# Calculated substitution energy, change in volume per atom, distance to the site's neighbours and gap between filled and empty levels of arsenic-doped crystals that contain nitrogen

Below are 7 arsenic-doped crystals that contain nitrogen with their substitution energy, change in volume per atom, distance to the site's neighbours and gap between filled and empty levels. The values come from PBEsol calculations run in the unnamed code.

| crystal | crystal structure | defect | substitution energy (eV) | change in volume (%) | mean distance to neighbours (Å) | gap between filled and empty levels (eV) |
|---|---|---|---|---|---|---|
| GaN | wurtzite | As-doped, cell of 36 atoms | 3.970 | 1.563 | 2.137 | 0.817 |
| YN | rock salt | As-doped, cell of 54 atoms | 3.166 | 2.258 | 2.618 | 0.000 |
| Al2GaIn3N6 | Cm | As-doped, cell of 48 atoms | 3.280 | 2.981 | 2.379 | 0.056 |
| MgGeN2 | Pna2_1 | As-doped, cell of 32 atoms | 2.727 | 4.987 | 2.370 | 1.867 |
| ZnCN2 | I-42d | As-doped, cell of 32 atoms | 2.396 | 5.060 | 1.793 | 2.647 |
| NiCN2 | Cmcm | As-doped, cell of 32 atoms | 2.623 | 5.163 | 1.760 | 0.000 |
| CN | Pnnm | As-doped, cell of 32 atoms | 7.122 | 8.239 | 1.819 | 0.412 |

At one end of the change in volume per atom column stands As-doped CN with 8.239 %. At the other end stands As-doped GaN with 1.563 %. Where the distance to the site's neighbours is larger, the change in volume per atom is mostly smaller. As-doped Al2GaIn3N6 and As-doped GaN go against this. Although As-doped Al2GaIn3N6 has the larger distance to the site's neighbours of the two (2.379 Å and 2.137 Å), its change in volume per atom of 2.981 % is larger than the 1.563 % of As-doped GaN. The distance to the site's neighbours of As-doped ZnCN2 is 1.793 Å, close to the 1.819 Å of As-doped CN. The change in volume per atom, however, is 5.060 % for As-doped ZnCN2 and 8.239 % for As-doped CN. Of the crystals listed, 3 contain carbon. Their mean change in volume per atom is 6.154 %, while the remaining crystals average 2.947 %.